### The effective hole mass and band gap of crystals that contain tin

The table lists the effective hole mass and band gap of 6 crystals that contain tin, all calculated with r2SCAN in VASP. The crystal structures rest on a relaxation with PBEsol, carried out before the present calculations.

| crystal | hole mass (mₑ) | band gap (eV) |
|---|---|---|
| HfTiSn2O6 (P4/mmm) | 0.37 | 1.4 |
| Si3SnO8 (P3m1) | 2.16 | 3.8 |
| Si2GeSnO8 (Pm) | 1.41 | 3.0 |
| SiSnC2 (P6_3mc) | 0.50 | 1.9 |
| ZrTiSn2O6 (P4/mmm) | 0.37 | 1.4 |
| TiSnPb2O6 (R3m) | 0.77 | 3.0 |

The 3 crystals that contain titanium have a mean band gap of 1.9 eV, the others one of 2.9 eV. The table shows a tendency for the band gap to increase along with the effective hole mass.